## Mean nearest-neighbour distance, bulk modulus, minimum optical phonon frequency and shear modulus of crystals that contain silicon

Each of the 12 crystals that contain silicon in this table has its mean nearest-neighbour distance, bulk modulus, minimum optical phonon frequency and shear modulus from a PET-OMat-S calculation run in UPET.

| crystal | mean nearest-neighbour distance (Å) | bulk modulus (GPa) | min. optical phonon at Γ (cm⁻¹) | shear modulus (GPa) |
|---|---|---|---|---|
| Co4NiSi10 (I4/mmm) | 2.312 | 166.00 | 95 | 65.84 |
| Co3RuSi8 (Pmmm) | 2.348 | 165.37 | 100 | 51.23 |
| HfCoNiSi2 (P4/nmm) | 2.374 | 180.36 | 87 | 83.74 |
| Co3W3SiGe2 (P-62m) | 2.399 | 235.36 | 82 | 108.28 |
| TiCoRuSi6 (I4mm) | 2.417 | 143.68 | 133 | 64.92 |
| Co3SiSn3 (Cm) | 2.418 | 92.77 | 85 | 40.63 |
| MnPdSi (P-62m) | 2.423 | 141.09 | 82 | 49.07 |
| SiGe11 (Cm) | 2.472 | 57.70 | 55 | 43.82 |
| ZrIrMo2Si4 (Pm) | 2.492 | 183.60 | 86 | 72.92 |
| Pt4SiGe (P4/mmm) | 2.497 | 181.81 | 71 | 56.26 |
| Nb4Zn3Al6Si3 (Pmm2) | 2.650 | 129.31 | 98 | 84.10 |
| Ta2W2Si7Ge (Imm2) | 2.662 | 186.69 | 127 | 141.66 |

At the top stands Co3W3SiGe2, whose bulk modulus of 235.36 GPa is the highest in the table. At the other end lies SiGe11, at 57.70 GPa. In most rows, bulk modulus and shear modulus move together: a higher bulk modulus usually comes with a higher shear modulus. One pair that goes against it is Pt4SiGe and Nb4Zn3Al6Si3. Although Pt4SiGe has the higher bulk modulus, 181.81 GPa compared with 129.31 GPa, its shear modulus of 56.26 GPa is lower than the 84.10 GPa of Nb4Zn3Al6Si3. Compare ZrIrMo2Si4 and Ta2W2Si7Ge: nearly equal in bulk modulus (183.60 GPa and 186.69 GPa), they differ clearly in shear modulus (72.92 GPa and 141.66 GPa).